**Films that contain oxygen: ionisation energy and minimum direct gap**

The 9 films that contain oxygen in the table below were treated with r2SCAN+D3(BJ)-ATM in the unnamed plane-wave code, and their calculated ionisation energy and minimum direct gap are listed. All calculations were carried out on structures relaxed beforehand with r2SCAN.

```
crystal           crystal structure    film  ionisation energy (eV)  minimum direct gap (eV)
LiNbO2(11-20)              P6_3/mmc   4.3 Å                     3.0                    0.415
ScIn2Cu3O6(010)                C2/m   9.8 Å                     4.4                    0.864
AlInCu2O4(10-10)              P-3m1   8.0 Å                     4.8                    1.264
MgZn4O5(110)                 I4/mmm   8.5 Å                     5.1                    2.007
LaYO3(10-10)                    R32   5.2 Å                     4.2                    2.707
ZrHf3O8(100)                   Cmmm  10.3 Å                     7.2                    3.153
LiNbO3(001)                    C2/c   9.8 Å                     6.5                    3.237
TiO2(11-20)                  P6_222   9.5 Å                     7.6                    3.400
KNa2AsO4(100)                 I-42m   8.6 Å                     6.5                    3.872
```

Values of the minimum direct gap range from 0.415 eV for LiNbO2(11-20) to 3.872 eV for KNa2AsO4(100). Crystals with a larger minimum direct gap generally have a higher ionisation energy as well. LaYO3(10-10) and AlInCu2O4(10-10) depart from this pattern: with 2.707 eV against 1.264 eV, LaYO3(10-10) has the larger minimum direct gap, yet its ionisation energy of 4.2 eV is lower than the 4.8 eV found for AlInCu2O4(10-10).